Table of outward shift of the neighbours and maximum shift of a host atom for point defects in crystals that contain tungsten

Listed here are 10 point defects in crystals that contain tungsten together with their outward shift of the neighbours and maximum shift of a host atom, as calculated in the unnamed code at the r2SCAN level.

| crystal | crystal structure | defect | mean outward shift of neighbours (Å) | max. shift of a host atom (Å) |
|---|---|---|---|---|
| Ti2WMoSi4 | Pmm2 | W-on-Ti antisite (next to 4 Mo, 6 Si and 2 Ti), cell of 32 atoms | 0.00 | 0.051 |
| W2MoS6 | – | Mo-on-S antisite (next to 2 Mo and 1 W), sheet, cell of 27 atoms | 0.02 | 0.099 |
| WMoSi3Ge | Amm2 | W-on-Ge antisite, cell of 36 atoms | 0.00 | 0.034 |
| WMo3N4 | P-3m1 | W vacancy, cell of 31 atoms | 0.00 | 0.109 |
| NaTiWO4 | – | Na vacancy, sheet, cell of 27 atoms | 0.07 | 0.102 |
| TaWMo | I4mm | W vacancy, cell of 26 atoms | -0.02 | 0.081 |
| W3Mo5N8 | Pm | Mo vacancy (site 4 of 5), cell of 31 atoms | 0.04 | 0.197 |
| TiCuW | P3m1 | Cu-on-W antisite, cell of 27 atoms | 0.01 | 0.176 |
| Ta3W4 | R3 | W vacancy (site 2 of 2), cell of 34 atoms | -0.06 | 0.142 |
| Zr4WC5 | R-3m | C vacancy (site 2 of 3), cell of 29 atoms | 0.10 | 0.098 |

The outward shift of the neighbours and the maximum shift of a host atom do not appear to be related in any consistent way here. The largest maximum shift of a host atom here belongs to the Mo vacancy in W3Mo5N8 (0.197 Å), and the smallest to the W-on-Ge antisite in WMoSi3Ge (0.034 Å).